Here 6 crystals of space group R-3m that contain iron are listed with density of states near the Fermi level, density, lattice parameter c and mean nearest-neighbour distance. These values were calculated in SIESTA with WC.

```
crystal	DOS within 0.2 eV of the Fermi level (states/eV per atom)	density (g/cm³)	c (Å)	mean nearest-neighbour distance (Å)
MnFeCo3Pd3	0.9	9.92	12.785	2.6140
MnFeCo3Pt3	1.0	14.06	12.759	2.6179
FeNi	0.8	8.78	12.214	2.4790
MnFeCo3Ni3	1.1	9.03	12.186	2.4617
Fe3Ni2	1.1	8.49	12.153	2.4065
Zr2V3Fe	1.0	7.00	12.025	2.6339
```

Where the lattice parameter c is larger, the density is usually higher too. One exception is MnFeCo3Pd3. Its lattice parameter c of 12.785 Å exceeds the 12.759 Å of MnFeCo3Pt3. Its density, 9.92 g/cm³, is nevertheless lower than the 14.06 g/cm³ of MnFeCo3Pt3. Averaged over the 3 crystals that contain manganese, the lattice parameter c is 12.577 Å. Averaged over the others, it is 12.131 Å.